Listed below are 15 point defects in crystals that contain oxygen together with their maximum atomic spin moment and maximum gap near the Fermi level. Each value is the result of a revTPSS calculation performed in VASP 6.6.1. All calculations were performed on structures that had been relaxed beforehand with r2SCAN.

```
crystal     crystal structure                                      defect  max. spin moment of an atom (μB)  max. gap near the Fermi level (eV)
WO3                    P6/mmm                                    16.7% Pt                             0.543                                0.48
MgZnSn4O10               Amm2                                       10% N                             0.522                                0.68
MnGeO3                    R-3                  Au-doped, cell of 40 atoms                             4.472                                1.11
BSbO4                I4_1/amd                                      25% Mo                             0.801                                1.40
LiTaO3                    R3c                  Rh-doped, cell of 40 atoms                             0.997                                1.55
MgMnO3                    R-3         Mg-on-Mn antisite, cell of 40 atoms                             2.711                                1.71
MgZn2O3                    R3  Zn vacancy (site 2 of 2), cell of 23 atoms                             0.324                                1.74
CaV2O6                   C2/m                  Sn-doped, cell of 27 atoms                             0.699                                2.05
ZrHfGe2O8                 I-4                  Sb-doped, cell of 24 atoms                             0.253                                2.30
SnSiO4                   P2_1                  Ga-doped, cell of 24 atoms                             0.414                                2.35
HfTiAl4O10               Amm2                                        5% N                             0.483                                2.48
TiZnO3                    R-3                  In-doped, cell of 40 atoms                             0.314                                3.05
ScAl3O6                    R3                                     16.7% N                             0.521                                3.17
CaAs2O6                 P-31m                  Si-doped, cell of 27 atoms                             0.110                                3.95
KAlSiO4                  P31c                  In-doped, cell of 42 atoms                             0.130                                4.28
```

There is a general tendency for the maximum atomic spin moment to be smaller in crystals with a larger maximum gap near the Fermi level. One departure from the trend concerns the Mg-on-Mn antisite in MgMnO3 and WO3 with 16.7% Pt. With a maximum gap near the Fermi level of 1.71 eV, the Mg-on-Mn antisite in MgMnO3 lies above WO3 with 16.7% Pt at 0.48 eV, but its maximum atomic spin moment, 2.711 μB, is larger than that of WO3 with 16.7% Pt, 0.543 μB. The largest maximum atomic spin moment in the table belongs to Au-doped MnGeO3 (4.472 μB), the smallest to Si-doped CaAs2O6 (0.110 μB). For the Mg-on-Mn antisite in MgMnO3 and the Zn vacancy in MgZn2O3, the maximum gap near the Fermi level values of 1.71 eV and 1.74 eV are nearly equal, whereas the maximum atomic spin moment values of 2.711 μB and 0.324 μB are not.